**Crystals of three elements, calculated mean nearest-neighbour distance and shear modulus**

Below are 16 crystals of three elements with their mean nearest-neighbour distance and shear modulus. Each value was computed in tblite 0.8.0 at the GFN1-xTB level.

| crystal | mean nearest-neighbour distance (Å) | shear modulus (GPa) |
|---|---|---|
| CuAg3I4 (R-3m) | 3.004 | 18.6 |
| ZnPb6Se7 (R-3m) | 2.924 | 15.4 |
| SiGe3Sn2 (Cm) | 2.493 | 25.4 |
| Ga2In3P5 (I-4m2) | 2.486 | 31.1 |
| Ga4InAs5 (Imm2) | 2.483 | 27.1 |
| Si2GeSn (P31m) | 2.459 | 32.0 |
| NbMoS4 (R3m) | 2.447 | 19.7 |
| Si14GeSn (Amm2) | 2.421 | 42.9 |
| Al4As3P (Pc) | 2.389 | 30.6 |
| Al2AsP (Ima2) | 2.387 | 33.4 |
| Be6Te5Se (Cm) | 2.338 | 59.5 |
| Ti4CN3 (Pmmm) | 2.088 | 112.2 |
| Ti4CN3 (C2/m) | 2.088 | 112.7 |
| NbRu3O8 (R-3) | 1.985 | 23.8 |
| NbRu3O8 (Cmmm) | 1.945 | 62.7 |
| SiGeC14 (Imm2) | 1.597 | 258.6 |

Top of the range in shear modulus: SiGeC14, 258.6 GPa. Bottom: ZnPb6Se7, 15.4 GPa. In most cases, where the shear modulus is higher, the mean nearest-neighbour distance is smaller. Not all pairs follow the trend. Si14GeSn has a higher shear modulus than NbRu3O8 (R-3) (42.9 GPa vs. 23.8 GPa). Its mean nearest-neighbour distance is larger, though: 2.421 Å vs. 1.985 Å. One more exception concerns Ga2In3P5 and NbMoS4. The shear modulus is 31.1 GPa for Ga2In3P5 and 19.7 GPa for NbMoS4, so it is higher for Ga2In3P5. The mean nearest-neighbour distance is 2.486 Å for Ga2In3P5 and 2.447 Å for NbMoS4. So Ga2In3P5 has the larger mean nearest-neighbour distance here as well. Split the table by whether the crystals contain carbon. The 3 that do have a mean shear modulus of 161.2 GPa. The others have 32.5 GPa.